The table below lists the electron affinity and minimum direct gap of 13 films with (110) faces, all calculated with LDA in CP2K. The geometries used here come from an earlier relaxation with PBE.

```
crystal         crystal structure    film  electron affinity (eV)  minimum direct gap (eV)
BAs(110)              zinc blende  20.4 Å                     4.9                     1.52
InN(110)              zinc blende   5.3 Å                     5.0                     0.79
Cs2KScCl6(110)              Fm-3m  15.7 Å                     3.0                     3.64
MgZnTe2(110)               Pmc2_1   3.9 Å                     3.4                     2.42
Na4H3F(110)                P4/mmm   9.6 Å                     1.2                     3.51
GaAs(110)             zinc blende  18.3 Å                     4.4                     0.49
BN(110)               zinc blende   6.4 Å                     4.8                     2.43
K2NaCl3(110)               I4/mmm   6.2 Å                     1.9                     4.63
ZrGeTe4(110)               Cmc2_1   7.7 Å                     4.6                     0.40
CsTlICl(110)                 P4mm  14.1 Å                     2.4                     2.88
ZnO(110)              zinc blende   6.5 Å                     5.1                     1.34
Y2Si2O7(110)                 C2/m  10.8 Å                     2.6                     4.05
LaB5C(110)                   P4mm   5.9 Å                     4.8                     0.45
```

As a rule, crystals with a larger electron affinity tend to have a smaller minimum direct gap, though the tendency is not strict. One exception is ZnO(110): its electron affinity of 5.1 eV is larger than that of ZrGeTe4(110) (4.6 eV), but its minimum direct gap, 1.34 eV, is larger than the 0.40 eV of ZrGeTe4(110). Of the crystals in the table, ZnO(110) has the largest electron affinity, at 5.1 eV, and Na4H3F(110) the smallest, at 1.2 eV.